Mean nearest-neighbour distance and formation energy of crystals that contain tantalum

For 11 crystals that contain tantalum, the mean nearest-neighbour distance and formation energy were calculated with PET-OMat-S in UPET 0.3.1, and the results are collected below.

\begin{tabular}{lrrr}
\hline
crystal & structure & mean nearest-neighbour distance (Å) & formation energy (eV/atom) \\
\hline
TaCrN2 & P4/mmm & 2.129 & -0.735 \\
TiTaAlRu & Pmmm & 2.709 & -0.371 \\
Ti2TaNbCo12 & I4/mmm & 2.533 & -0.232 \\
Zr2TaC3 & P-3m1 & 2.293 & -0.867 \\
Ta4As3P & C2 & 2.583 & -0.612 \\
TiTa2CrW2 & C2/m & 2.695 & -0.023 \\
TaNbSi2 & R-3m & 2.581 & -0.134 \\
TaSi2 & P6\_222 & 2.586 & -0.468 \\
Ta4Nb4P3C5 & Cm & 2.311 & -0.297 \\
HfTa2C3 & Cmcm & 2.251 & -0.788 \\
Ta8N5 & Cmmm & 2.180 & -0.894 \\
\hline
\end{tabular}

- Of the crystals in the table, TiTaAlRu has the largest mean nearest-neighbour distance, at 2.709 Å, while TaCrN2 has the smallest, at 2.129 Å.
- On the whole, the mean nearest-neighbour distance is larger where the formation energy is higher, although the rule is not strict.
- One exception is Ti2TaNbCo12, which has a higher formation energy than TaSi2 (−0.232 eV/atom against −0.468 eV/atom) but a smaller mean nearest-neighbour distance (2.533 Å against 2.586 Å).